### Comparison of band gaps across crystals that contain potassium

For 15 crystals that contain potassium, we calculated the band gaps with AM05 in Quantum ESPRESSO, and the results are collected below. The geometries used here come from an earlier relaxation with r2SCAN. The column for mean atomic mass is derived from the formula alone and is not a calculated result.

```
crystal             mean atomic mass (u)  band gap (eV)
CsKAl2F8 (P-4m2)                   31.50          6.777
KHf2AsO6 (Amm2)                    56.70          3.340
KIO3 (R3m)                         42.80          2.549
KICl2 (R-3m)                       59.22          2.083
K2NaTaNb2O9 (Pm)                   40.80          2.055
K3TaNb2O9 (Amm2)                   41.87          2.023
KAgO (I4/mmm)                      54.32          1.557
KYSn2O6 (Fm-3m)                    46.14          1.544
KBiS2 (R-3m)                       78.05          1.423
KYSn2O6 (Amm2)                     46.14          1.404
K2SnBiAsS6 (P3)                    61.20          1.118
K4Br2O (I4/mmm)                    47.46          1.114
K2SrNiN6O12 (Fm-3)                 22.75          0.984
KCrS2 (R-3m)                       38.80          0.980
KTl2Bi3S6 (C2/m)                  105.60          0.847
```

CsKAl2F8 has the largest band gap in the table, at 6.777 eV, while KTl2Bi3S6 has the smallest band gap, at 0.847 eV. Knowing the band gap of a crystal in this table tells one little about its mean atomic mass.

As is usual with AM05, the calculated band gaps are likely to be smaller than the measured values.